Listed below are 10 crystals that contain sulfur with their band gaps, as obtained from LAK calculations in VASP 6.6.1. Prior to these calculations, all structures were relaxed with r2SCAN. The mean atomic mass listed in the table follows from the formula of each crystal rather than from the computed results.

| crystal | band gap (eV) | mean atomic mass (u) |
|---|---|---|
| Hf2CS (P6_3/mmc) | 0.000 | 100.3 |
| Cd4TeSe2S (Pmmm) | 0.000 | 95.9 |
| Cd6TeS5 (C2) | 1.581 | 80.2 |
| InS (Pnnm) | 2.110 | 73.4 |
| Ge2Se3S (C2) | 2.380 | 69.0 |
| AgGaS2 (P-4m2) | 1.530 | 60.4 |
| RbYS2 (R-3m) | 2.932 | 59.6 |
| ZrSiS4 (R-3m) | 0.000 | 41.3 |
| Na4Mg2SeS3 (Amm2) | 3.173 | 31.6 |
| Na2S (antifluorite) | 3.312 | 26.0 |

For most crystals in the table, a higher mean atomic mass is accompanied by a smaller band gap. One deviation is found for InS and ZrSiS4. The mean atomic mass is 73.4 u for InS and 41.3 u for ZrSiS4, while the band gap is 2.110 eV and 0.000 eV, so the band gap of InS is larger despite its higher mean atomic mass.